**Calculated volume per atom, bulk modulus and density of crystals that contain carbon**

Listed below are 14 crystals that contain carbon together with their volume per atom, bulk modulus and density. These values were obtained from calculations with PET-MAD-S 1.6 performed in UPET. The column for the mean atomic mass was determined by the formula of each compound, not by the calculations.

| crystal | structure | volume per atom (Å³) | mean atomic mass (u) | bulk modulus (GPa) | density (g/cm³) |
|---|---|---|---|---|---|
| TaNb3C4 | Pm-3m | 11.28 | 63.5 | 222.4 | 9.341 |
| HfNbCN | P-6m2 | 13.48 | 74.4 | 189.5 | 9.157 |
| Zr2HfCN2 | I4/mmm | 12.26 | 66.8 | 210.3 | 9.049 |
| GePb4C3 | Amm2 | 22.08 | 117.2 | 63.1 | 8.812 |
| Ge2Pb5C3 | P3m1 | 23.87 | 121.7 | 56.7 | 8.469 |
| Nb2VC3 | Immm | 10.58 | 45.5 | 253.0 | 7.135 |
| GeSn5C4 | Imm2 | 17.88 | 71.4 | 106.2 | 6.635 |
| Zr2Ti2CN3 | R-3m | 11.06 | 41.5 | 248.6 | 6.236 |
| NbSiC | P4/nmm | 12.00 | 44.3 | 197.7 | 6.133 |
| TaNb2Si3C6 | P3m1 | 12.26 | 43.6 | 206.8 | 5.904 |
| ZrTi2VC4 | Pmmm | 10.64 | 35.7 | 238.0 | 5.579 |
| Ti2VCN2 | I4/mmm | 9.42 | 31.1 | 253.6 | 5.485 |
| SiSnC | P3m1 | 17.30 | 52.9 | 107.8 | 5.081 |
| Si8GeC7 | Pm | 11.84 | 23.8 | 166.8 | 3.344 |

The highest bulk modulus in the table was found for Ti2VCN2 (253.6 GPa), the lowest for Ge2Pb5C3 (56.7 GPa). A tendency was apparent for the volume per atom to be smaller in crystals whose bulk modulus was higher. This did not hold for Zr2HfCN2 and Si8GeC7. The bulk modulus of Zr2HfCN2, 210.3 GPa, exceeded that of Si8GeC7, 166.8 GPa, but the volume per atom of Zr2HfCN2 was larger, at 12.26 Å³ against 11.84 Å³. A mean bulk modulus of 98.2 GPa was found for the 4 crystals that contain germanium, and one of 212.8 GPa for the rest.